# Calculated formation energy and lattice parameter a of crystals of space group P3_221 that contain oxygen

This page collects calculated formation energy and lattice parameter a for 6 crystals of space group P3_221 that contain oxygen. The calculations were carried out in MACE 0.3.16 at the MACE-MPA-0 level.

```
crystal  formation energy (eV/atom)  a (Å)
TiO2                          -3.18   5.70
AlBiO4                        -1.65   5.25
GeO2                          -1.79   5.11
SiO2                          -2.97   5.02
AlNO4                         -1.11   4.51
CO2                           -0.91   4.07
```

The highest formation energy in the table is found for CO2 (-0.91 eV/atom), the lowest for TiO2 (-3.18 eV/atom). Crystals with a larger lattice parameter a tend to have a lower formation energy. AlBiO4 and SiO2 go against this. Although the lattice parameter a of AlBiO4 (5.25 Å) is larger than that of SiO2 (5.02 Å), a higher formation energy is obtained for AlBiO4: -1.65 eV/atom against -2.97 eV/atom. When one element is replaced by the next one down its group, the formation energy does not change in one direction throughout: CO2 -0.91 eV/atom, SiO2 -2.97 eV/atom, GeO2 -1.79 eV/atom.